# Computed volume per atom and density of crystals that contain tin

This table collects calculated values of volume per atom and density for 12 crystals that contain tin. The calculations used r2SCAN as implemented in VASP.

```
crystal            volume per atom (Å³)  density (g/cm³)
CdAg2SnSe4 (Ama2)                28.323             5.59
SiGe2Sn (Pmm2)                   24.938             4.86
Si3Ge3SnC (P3m1)                 19.896             4.52
Ge11Sn (Cm)                      23.820             5.33
Zr3Hf3AlSn (R-3)                 21.418             9.25
Au4SnSb (R3)                     20.832            13.66
BeCu2SnSe4 (Aem2)                21.789             5.44
CdCu2SnO4 (I4mm)                 12.739             6.88
Nb6InSn (P-4m2)                  18.651             8.80
SnPb3Se4 (Cmmm)                  28.967             7.57
HfSnSe4 (P4/mmm)                 24.686             6.87
SiGeSn2O8 (P2_1)                 10.264             6.28
```

Among these crystals, Au4SnSb reaches the highest density. The crystal with the lowest density is Si3Ge3SnC. Sorting the crystals by density leaves their volumes per atom without a recognizable pattern. Dividing the mean atomic mass by the volume per atom gives the density. If the mass is in u and the volume in Å³, the ratio must be multiplied by 1.6605 to obtain g/cm³. With a density of 6.88 g/cm³, CdCu2SnO4 is close to HfSnSe4 at 6.87 g/cm³. Its volume per atom of 12.739 Å³, however, lies well apart from the 24.686 Å³ of HfSnSe4. A mean density of 5.25 g/cm³ holds for the 4 crystals that contain germanium. The rest have a mean of 8.01 g/cm³.